# Maximum shift of a host atom and density of states near the Fermi level for a set of point defects in crystals that contain scandium

For 9 point defects in crystals that contain scandium, the following table gives the maximum shift of a host atom and density of states near the Fermi level as calculated with PBEsol in the unnamed code.

```
crystal    crystal structure                                     defect  max. shift of a host atom (Å)  DOS within 0.4 eV of the Fermi level (states/eV per atom)
Sc6InCd                P-6m2          Cd interstitial, cell of 25 atoms                          1.533                                                       1.24
Ba2ScPbO6              Fm-3m               Ba vacancy, cell of 29 atoms                          0.165                                                       0.89
LiSc2Co              Heusler               Sc vacancy, cell of 31 atoms                          0.989                                                       0.75
ScC                rock salt               Sc vacancy, cell of 53 atoms                          0.139                                                       0.70
Sc5N4                   R-3m  N vacancy (site 1 of 2), cell of 35 atoms                          0.079                                                       0.36
ScAs               rock salt          As interstitial, cell of 33 atoms                          0.285                                                       0.30
ThSc3As4               Pm-3m        Sc-on-Th antisite, cell of 32 atoms                          0.099                                                       0.26
ScNbC2                  R-3m        Sc-on-Nb antisite, cell of 28 atoms                          0.057                                                       0.23
ScN                rock salt               Sc vacancy, cell of 53 atoms                          0.136                                                       0.18
```

The Cd interstitial in Sc6InCd has the highest density of states near the Fermi level in the table, 1.24 states/eV per atom, and the Sc vacancy in ScN has the lowest, 0.18 states/eV per atom. On the whole, the maximum shift of a host atom rises with the density of states near the Fermi level, with some exceptions. The Sc vacancy in ScC and the As interstitial in ScAs go against this tendency: the Sc vacancy in ScC has the higher density of states near the Fermi level (0.70 states/eV per atom against 0.30 states/eV per atom), yet its maximum shift of a host atom is smaller (0.139 Å against 0.285 Å).